For 12 crystals that contain indium, the band gaps were calculated with r2SCAN using VASP. The results are given below. The calculations used structures previously relaxed with PBE. The mean atomic mass is derived from the formula of each crystal and is not a calculated quantity.

| crystal | structure | mean atomic mass (u) | band gap (eV) |
|---|---|---|---|
| ZnAlInO4 | R3m | 39 | 2.243 |
| InAlN2 | R-3m | 42 | 2.217 |
| Al2GaInN4 | Pm | 37 | 2.171 |
| Al4InAs2P3 | Cm | 47 | 1.570 |
| AlIn2P3 | P3m1 | 58 | 1.558 |
| AlGa3In2P6 | Cm | 54 | 1.444 |
| YIn4N5 | Immm | 62 | 0.394 |
| In4CuAg | I422 | 105 | 0.000 |
| In4As3N | Cmmm | 87 | 0.000 |
| In3Au7Sn2Bi3 | P3m1 | 173 | 0.000 |
| InFe2Co4Ge | R-3m | 67 | 0.000 |
| AlInMo6 | Pm-3 | 90 | 0.000 |

The 7 crystals that contain aluminium have a mean band gap of 1.600 eV, the others one of 0.079 eV. The band gap is mostly smaller where the mean atomic mass is higher, though not in every case. The tendency does not hold for ZnAlInO4 and Al2GaInN4. The mean atomic mass of ZnAlInO4 is higher, 39 u against 37 u, but its band gap, 2.243 eV, is larger than that of Al2GaInN4, 2.171 eV.